# Minimum direct gap and effective hole mass across a set of crystals that contain titanium

Using VASP at the SCAN level, we computed the minimum direct gap and effective hole mass of 13 crystals that contain titanium. The table collects these results. Before the calculations, all structures were relaxed with a different method, PBE. Mind that the mean atomic mass was not calculated in the same sense as the other columns: it is fixed by the chemical formula. A calculation like this cannot show that a crystal can be made, and some of the crystals listed have so far existed only on paper.

| crystal | minimum direct gap (eV) | hole mass (mₑ) | mean atomic mass (u) |
|---|---|---|---|
| HfTiPb2O6 (P4mm) | 3.2 | 0.57 | 73.7 |
| Hf3TiO8 (Pmm2) | 3.1 | 1.68 | 59.3 |
| HfTiS4 (Pc) | 0.8 | 0.45 | 59.1 |
| CsTi2BiO6 (P4/mmm) | 2.3 | 1.68 | 53.4 |
| ZrTiSn2O6 (P4mm) | 2.7 | 0.55 | 47.3 |
| ZrTiSn2O6 (R3m) | 2.6 | 0.78 | 47.3 |
| BaTiO3 (R3m) | 3.4 | 1.57 | 46.6 |
| HfTi2Si3C6 (P31m) | 1.4 | 1.25 | 35.9 |
| Ca2TiSnO6 (P4/mmm) | 2.9 | 1.19 | 34.3 |
| BaTiAl2O6 (P4/mmm) | 1.0 | 1.91 | 33.5 |
| Ti3N2O3 (Cmc2_1) | 2.2 | 1.72 | 27.5 |
| Li2TiMoO6 (R3) | 3.0 | 2.06 | 25.4 |
| TiSiO4 (Cmmm) | 1.5 | 1.81 | 23.3 |

The effective hole mass is largest for Li2TiMoO6, at 2.06 mₑ, and smallest for HfTiS4, at 0.45 mₑ. Crystals with a larger effective hole mass mostly have a lower mean atomic mass, although this is a tendency rather than a strict rule. Compare Hf3TiO8 with ZrTiSn2O6 (P4mm). Although Hf3TiO8 has the larger effective hole mass of the two (1.68 mₑ against 0.55 mₑ), its mean atomic mass of 59.3 u is higher than the 47.3 u of ZrTiSn2O6 (P4mm). Among the crystals that contain tin, 3 in number, the effective hole mass averages 0.84 mₑ. The other crystals average 1.47 mₑ.